This table holds calculated values of mean nearest-neighbour distance and formation energy for 10 crystals that contain hafnium. The calculations used PBEsol and were run in Quantum ESPRESSO. Mean atomic masses are taken from the formulas and do not depend on the calculations.

```
crystal	structure	mean atomic mass (u)	mean nearest-neighbour distance (Å)	formation energy (eV/atom)
HfSi2GeO8	P-1	36.3	1.8096	-2.63
ZrHfO4	P2_1	55.6	2.0784	-3.61
Hf2TaSi3C6	P3m1	57.9	1.9725	-0.07
La2HfZnO6	Fm-3m	61.8	2.1690	-2.96
HfO2	Pbca	70.2	2.0808	-3.62
HfNbAlC	P3m1	77.6	2.3754	-0.67
Hf2NbN3	I4/mmm	82.0	2.1930	-1.72
HfMoP	P-62m	101.8	2.5508	-1.06
HfTi	C2	113.2	2.8608	0.02
HfWC	P3m1	124.8	2.1724	-0.46
```

In most pairs of crystals, the one with the larger mean nearest-neighbour distance also has the higher mean atomic mass. HfNbAlC and HfWC go against this tendency. HfNbAlC has the larger mean nearest-neighbour distance (2.3754 Å against 2.1724 Å), yet its mean atomic mass, 77.6 u, is lower than that of HfWC, 124.8 u. La2HfZnO6 and HfWC have nearly the same mean nearest-neighbour distance, 2.1690 Å and 2.1724 Å, but clearly different mean atomic masses, 61.8 u and 124.8 u.